Table of volume per atom, density of states near the Fermi level and Fermi velocity for crystals that contain gallium

For 10 crystals that contain gallium, the volume per atom, density of states near the Fermi level and Fermi velocity were computed with r2SCAN, using VASP. The results are given in the table.

```
crystal           volume per atom (Å³)  DOS within 0.2 eV of the Fermi level (states/eV per atom)  mean Fermi velocity (×10⁵ m/s)
GaBi (CsCl type)                25.236                                                       0.55                            12.3
GaAlSb2 (C222)                  23.492                                                       0.34                            10.9
Li2GaAu (F-43m)                 14.637                                                       0.28                            10.8
Ga2PN (P-3m1)                   13.038                                                       0.32                             9.3
GaTlAs2 (P4/mmm)                23.340                                                       0.35                             9.1
MnGa2 (P4/mmm)                  16.299                                                       0.40                             6.1
Ga2PN (P4/mmm)                  13.334                                                       0.40                             5.4
TiGa2 (I4/mmm)                  15.987                                                       0.58                             4.8
GaAgTe2 (P3m1)                  27.286                                                       0.35                             4.6
Ta3Ga (Cmmm)                    17.347                                                       0.78                             4.5
```

Sorting the table by volume per atom does not bring the density of states near the Fermi level into any recognizable order. Of all the crystals listed, GaAgTe2 has the largest volume per atom, at 27.286 Å³. The smallest value belongs to Ga2PN (P-3m1), at 13.038 Å³.